### How crystals of space group I-42m that contain phosphorus compare: lattice parameter a, minimum direct gap and density

Below are calculated lattice parameter a, minimum direct gap and density for 8 crystals of space group I-42m that contain phosphorus. The calculations used PBE and ran in GPAW 26.7.0. One column needs no calculation. The mean atomic mass comes straight from the formula.

| crystal | a (Å) | minimum direct gap (eV) | mean atomic mass (u) | density (g/cm³) |
|---|---|---|---|---|
| Li3PSe4 | 5.9631 | 1.9 | 46.0 | 3.24 |
| Ga4SbAs2P | 5.8265 | 0.2 | 72.7 | 4.90 |
| KAg2PS4 | 6.6171 | 2.0 | 51.8 | 3.66 |
| NiSi3P4 | 5.2146 | 0.5 | 33.4 | 3.12 |
| Li3PTe4 | 6.5493 | 1.0 | 70.3 | 3.88 |
| Li3PS4 | 5.5942 | 2.8 | 22.5 | 1.87 |
| Al4As3P | 5.6787 | 1.5 | 45.5 | 3.30 |
| Ag3PS4 | 5.6965 | 1.2 | 60.4 | 4.51 |

The lattice parameter a and the mean atomic mass tend to rise together. Where the lattice parameter a is larger, the mean atomic mass is usually higher too. KAg2PS4 and Ga4SbAs2P go against the trend. The lattice parameter a is 6.6171 Å for KAg2PS4 and 5.8265 Å for Ga4SbAs2P. But the mean atomic mass is 51.8 u for KAg2PS4 and 72.7 u for Ga4SbAs2P, so it is lower for KAg2PS4. At the top for lattice parameter a stands KAg2PS4, with 6.6171 Å. At the bottom stands NiSi3P4, with 5.2146 Å. Look at Li3PS4 5.5942 Å, Li3PSe4 5.9631 Å, Li3PTe4 6.5493 Å. Only one element changes, down a single group, and the lattice parameter a goes up every time. With PBE, crystals usually end up slightly larger than in measurements. So the densities are slightly too low.